# Poisson's ratio, elastic constant C11 and transverse speed of sound of crystals that contain nitrogen

This table summarises the Poisson's ratio, elastic constant C11 and transverse speed of sound of 8 crystals that contain nitrogen. The values are not measured but were calculated with PET-OMat-S+D3(BJ) in UPET 0.3.1.

```
crystal            Poisson's ratio  C11 (GPa)  transverse speed of sound (km/s)
Hf3Si3N8 (R-3m)               0.35      342.7                             3.133
Sn3N4 (P6_3/m)                0.41      148.2                             1.946
Si5CN8 (I-4)                  0.23      424.7                             7.086
AlGa2In3N6 (P3m1)             0.29      246.9                             3.406
Zr3Si3N8 (R-3m)               0.37      299.2                             3.524
Ga3In2N5 (R3m)                0.27      265.2                             3.509
Si3N4 (I-43d)                 0.24      398.7                             6.843
AlBN2 (P3m1)                  0.26      421.5                             6.522
```

The table shows a broad inverse tendency: where the Poisson's ratio is higher, the transverse speed of sound is usually lower. One departure concerns Zr3Si3N8 and AlGa2In3N6. With a Poisson's ratio of 0.37, Zr3Si3N8 exceeds AlGa2In3N6 (0.29), while its transverse speed of sound, at 3.524 km/s, is higher than that of AlGa2In3N6, at 3.406 km/s.